Computed formation energy and mean nearest-neighbour distance of selected crystals of space group Pm

The table below gives the formation energy and mean nearest-neighbour distance of 15 crystals of space group Pm, all calculated with PBEsol in VASP.

| crystal | formation energy (eV/atom) | mean nearest-neighbour distance (Å) |
|---|---|---|
| Al2RhRu | -0.8960 | 2.5608 |
| Cu5Au3Sn8 | -0.1279 | 2.6108 |
| Al5GaP6 | -0.5441 | 2.3654 |
| Mg4CdPdAs4 | -0.4192 | 2.6249 |
| NiCu4AgSn2 | -0.0244 | 2.6139 |
| LiAg5Pb2 | -0.0403 | 2.8848 |
| PdRu3Ge4 | -0.3338 | 2.4742 |
| PdPt3Si4 | -0.7173 | 2.4242 |
| ZrPt7Si8 | -0.6946 | 2.4403 |
| ZrTiTaNiSi4 | -0.5739 | 2.4064 |
| MgHg3O4 | -0.8301 | 2.1145 |
| Sn2Pb2SeS3 | -0.4949 | 2.8699 |
| GeSn2Pb | 0.1575 | 2.7053 |
| NaCuH2O2 | -0.9483 | 1.3610 |
| Al2Ga4Sb3P3 | -0.2078 | 2.4307 |

- A larger mean nearest-neighbour distance generally goes with a higher formation energy in this table, with some exceptions.
- Compared with Al5GaP6, Al2RhRu has the larger mean nearest-neighbour distance (2.5608 Å against 2.3654 Å) and yet the lower formation energy (-0.8960 eV/atom against -0.5441 eV/atom).
- A further exception is found in Sn2Pb2SeS3 and Cu5Au3Sn8. Although the mean nearest-neighbour distance of Sn2Pb2SeS3 is larger, at 2.8699 Å compared with 2.6108 Å, its formation energy (-0.4949 eV/atom) is lower than that of Cu5Au3Sn8 (-0.1279 eV/atom).
- PdPt3Si4 and Al2Ga4Sb3P3 have almost the same mean nearest-neighbour distance (2.4242 Å and 2.4307 Å), but their formation energies differ clearly: -0.7173 eV/atom against -0.2078 eV/atom.
- The formation energy is highest for GeSn2Pb and lowest for NaCuH2O2, the two values being 0.1575 eV/atom and -0.9483 eV/atom.